# Crystals of space group R3m and their calculated band gap and minimum optical phonon frequency

The table below gives the band gap and minimum optical phonon frequency of 15 crystals of space group R3m. I calculated all values with PBE in VASP 6.6.1.

```
crystal	band gap (eV)	min. optical phonon at Γ (cm⁻¹)
Ca2ClF3	5.93	93.9
LiNO3	2.55	-137.2
KGdSeO	1.22	86.8
LiCuBrF	0.82	48.1
MgZn2CdO4	0.53	45.0
AlAsPN	0.18	118.3
AlAuN2	0.00	104.2
AlGaBiSb	0.00	36.4
ZnSnN2	0.00	92.6
Cd3Hg2Te5	0.00	16.8
SiGe9	0.00	44.9
Li3GaIn	0.00	107.5
AlInSbP	0.00	51.6
AlGa4Sb5	0.00	31.6
HgSnCO	0.00	37.3
```

- Among these crystals, the minimum optical phonon frequency reaches its maximum of 118.3 cm⁻¹ for AlAsPN and its minimum of −137.2 cm⁻¹ for LiNO3.
- The band gap does not follow the minimum optical phonon frequency in any evident way here.
- Averaged over the 4 crystals that contain oxygen, the minimum optical phonon frequency is 8.0 cm⁻¹. For the rest of the table, the mean is 67.8 cm⁻¹.
- The minimum optical phonon frequency does not separate Ca2ClF3 and ZnSnN2 (93.9 cm⁻¹ against 92.6 cm⁻¹), but the band gap does, at 5.93 eV and 0.00 eV.

In the table below, a negative phonon frequency stands for an imaginary frequency. I take any such value to mean that the structure is not stable in this form.